### Table of calculated band gap, density, maximum zone-centre phonon frequency without LO shift and minimum optical phonon frequency for crystals of three elements

The table lists the calculated band gap, density, maximum zone-centre phonon frequency without LO shift and minimum optical phonon frequency of 10 crystals of three elements. All values were obtained with PBE in GPAW.

```
crystal	structure	band gap (eV)	density (g/cm³)	max. phonon at Γ, no LO shift (cm⁻¹)	min. optical phonon at Γ (cm⁻¹)
BaGeF6	R-3m	5.5	4.59	596.42	36.95
NaTaO3	cubic perovskite	2.3	6.62	565.75	-49.11
TlCdCl3	cubic perovskite	1.8	4.89	232.46	-36.98
YAlN2	I4_1/amd	1.2	4.98	626.22	-290.08
LiBiSe2	P4mm	0.3	6.05	198.15	48.40
CoAuAs2	P-3m1	0.0	9.81	211.56	46.75
ZrMoTe8	P422	0.0	6.62	209.77	57.69
BaAlGe	P-6m2	0.0	4.54	329.19	46.09
ScNbH2	Pmmm	0.0	5.02	1419.31	145.74
NbSiC2	P3m1	0.0	4.88	699.78	147.24
```

The minimum optical phonon frequencies and band gaps in the table are broadly anticorrelated: crystals with a higher minimum optical phonon frequency mostly show a smaller band gap. This trend is not followed by BaGeF6 and YAlN2. For BaGeF6, the minimum optical phonon frequency is 36.95 cm⁻¹ and the band gap is 5.5 eV, while for YAlN2 they are -290.08 cm⁻¹ and 1.2 eV. Thus the minimum optical phonon frequency of BaGeF6 is higher, but its band gap is larger. Negative entries in the phonon frequency table correspond to imaginary frequencies. A structure with such frequencies is not stable in this form.